Calculated ionisation energy, surface energy, band gap and mean nearest-neighbour distance of films with (11-20) faces

Listed below are the ionisation energy, surface energy, band gap and mean nearest-neighbour distance of 14 films with (11-20) faces, as calculated with PBE using GPAW 26.7.0.

| crystal | crystal structure | film | ionisation energy (eV) | surface energy (J/m²) | band gap (eV) | mean nearest-neighbour distance (Å) |
|---|---|---|---|---|---|---|
| SnGeSiC(11-20) | P3m1 | 3.8 Å | 4.735 | 0.7 | 0.745 | 2.01 |
| MgSnAs2(11-20) | R3m | 8.6 Å | 5.082 | 0.5 | 0.563 | 2.58 |
| Cd3SeS2(11-20) | P3m1 | 8.5 Å | 5.910 | 0.3 | 1.531 | 2.52 |
| Ga2CS(11-20) | R3m | 3.5 Å | 5.442 | 0.7 | 1.537 | 2.04 |
| LiScS2(11-20) | R-3m | 5.5 Å | 4.888 | 1.0 | 1.040 | 2.48 |
| SnPbTe2(11-20) | R-3m | 4.6 Å | 4.599 | 0.2 | 0.910 | 2.99 |
| B2SbAs(11-20) | P3m1 | 7.1 Å | 4.974 | 0.9 | 0.762 | 2.08 |
| AlGa2AsP2(11-20) | P3m1 | 9.8 Å | 5.322 | 0.7 | 0.962 | 2.39 |
| Na2TaNbO6(11-20) | R-3 | 11.1 Å | 6.404 | 0.8 | 2.779 | 1.97 |
| Al2CS(11-20) | R3m | 8.6 Å | 4.606 | 1.2 | 0.624 | 2.02 |
| Al2BAs3(11-20) | P3m1 | 3.8 Å | 5.469 | 0.4 | 1.581 | 2.21 |
| GeTe(11-20) | R3m | 4.2 Å | 4.603 | 0.2 | 0.534 | 2.80 |
| CsKBr2(11-20) | R-3m | 9.9 Å | 5.453 | 0.2 | 3.794 | 3.33 |
| LiCl(11-20) | wurtzite | 11.8 Å | 7.587 | 0.2 | 5.868 | 2.34 |

The ionisation energies and band gaps in the table are broadly correlated: crystals with a higher ionisation energy mostly show a larger band gap. Counter to this tendency, the band gap of MgSnAs2(11-20) (0.563 eV) is smaller than that of SnPbTe2(11-20) (0.910 eV), even though the ionisation energy of MgSnAs2(11-20) is higher (5.082 eV vs 4.599 eV). A further exception is found for Cd3SeS2(11-20) and CsKBr2(11-20): Cd3SeS2(11-20) has the higher ionisation energy of the two (5.910 eV against 5.453 eV), yet its band gap (1.531 eV) is smaller than that of CsKBr2(11-20) (3.794 eV).